Crystals that contain zirconium: volume per atom, density and formation energy

The volume per atom, density and formation energy of 8 crystals that contain zirconium were calculated with PBEsol, using Quantum ESPRESSO 7.5, and are given in the table. The mean atomic mass column comes from the formula, not from the calculations.

```
crystal,volume per atom (Å³),density (g/cm³),mean atomic mass (u),formation energy (eV/atom)
ZrHfTi2O8 (Amm2),10.34,6.60,41,-3.2541
Zr2HfTiO8 (P-1),12.03,6.17,45,-3.4054
Sr2ZrTiS6 (P4/mmm),22.66,3.71,51,-1.6422
ZrTiTa4Si12 (P2),14.49,7.64,67,-0.6161
ZrHf3Ti2N6 (Pm),10.81,10.32,67,-1.9351
ZrHf2TiSi4 (Pmm2),16.61,7.60,76,-0.5627
ZrHf7N8 (P-6m2),11.43,13.19,91,-1.9274
ZrWTe2Se2 (P2/m),23.79,8.01,115,-0.5493
```

Volume per atom is largest for ZrWTe2Se2 (23.79 Å³) and smallest for ZrHfTi2O8 (10.34 Å³). Volume per atom tends to be larger where formation energy is higher. ZrHf3Ti2N6 and Zr2HfTiO8 go against this: ZrHf3Ti2N6 has the higher formation energy (-1.9351 eV/atom against -3.4054 eV/atom) but the smaller volume per atom (10.81 Å³ against 12.03 Å³). The 5 crystals that contain hafnium have a mean volume per atom of 12.24 Å³, the rest 20.31 Å³. Whether each crystal can be made is not shown by calculations of this kind, and some are known only on paper.